# A comparison of change in volume per atom, maximum gap near the Fermi level and distance to the site's neighbours in selenium-doped crystals

The table gives calculated values of the change in volume per atom, maximum gap near the Fermi level and distance to the site's neighbours for 9 selenium-doped crystals. The calculations were done in VASP with PBEsol.

| crystal | crystal structure | defect | change in volume (%) | max. gap near the Fermi level (eV) | mean distance to neighbours (Å) |
|---|---|---|---|---|---|
| AlN | wurtzite | Se-doped, +0.75% biaxial strain in the (0001) plane, cell of 36 atoms | 3.07 | 3.4 | 2.3298 |
| K2NaCl3 | P-3m1 | Se-doped, cell of 24 atoms | 1.64 | 3.5 | 3.1991 |
| LiBeAs | P4/nmm | Se-doped, cell of 24 atoms | 1.01 | 0.9 | 2.4382 |
| Al2InAsP2 | P3m1 | Se-doped, cell of 24 atoms | 0.94 | 1.1 | 2.6320 |
| CdS | zinc blende | Se-doped, cell of 32 atoms | 0.81 | 1.0 | 2.6207 |
| Sc2S3 | C2/m | Se-doped, cell of 30 atoms | 0.70 | 0.7 | 2.6562 |
| Ca3PCl3 | Pm-3m | Se-doped, cell of 28 atoms | −0.08 | 1.9 | 2.8900 |
| Cu4ICl3 | R3m | Se-doped, −1% biaxial strain in the (111) plane, cell of 32 atoms | −0.98 | 0.6 | 2.2815 |
| Cs2AgSbBr6 | Fm-3m | Se-doped, cell of 30 atoms | −1.63 | 0.5 | 2.5598 |

The largest maximum gap near the Fermi level is found for Se-doped K2NaCl3 and the smallest for Se-doped Cs2AgSbBr6, with values of 3.5 eV and 0.5 eV. When the crystals are compared, those with a larger maximum gap near the Fermi level usually also show a larger change in volume per atom, though there may be exceptions. Se-doped Ca3PCl3 departs from this tendency: its maximum gap near the Fermi level is larger than that of Se-doped LiBeAs (1.9 eV against 0.9 eV), yet its change in volume per atom is smaller (−0.08 % against 1.01 %).